For 6 films with (110) faces, the band gap, electron affinity and ionisation energy were calculated with PBEsol. The program used was Quantum ESPRESSO. The table below shows the results.

```
crystal           crystal structure                   film  band gap (eV)  electron affinity (eV)  ionisation energy (eV)
CaSe(110)                 rock salt                 10.5 Å           1.61                     2.7                     4.3
SiC(110)                zinc blende       13.9 Å, H-capped           1.55                     3.5                     5.1
BP(110)                 zinc blende                 12.8 Å           0.31                     5.2                     5.5
Si3Sn(110)                     C2/m        3.9 Å, H-capped           2.92                     2.8                     5.8
HfTiO4(110)                I4_1/amd                  9.5 Å           3.20                     4.3                     7.5
Li3Al3H2F10(110)                  –  9 Å, H at the surface           5.53                     2.0                     7.5
```

As a rule of thumb for this table, the higher the ionisation energy, the larger the band gap. Not every pair of crystals follows it. BP(110) and CaSe(110) do not follow this tendency. BP(110) has the higher ionisation energy (5.5 eV against 4.3 eV), but its band gap is smaller (0.31 eV against 1.61 eV).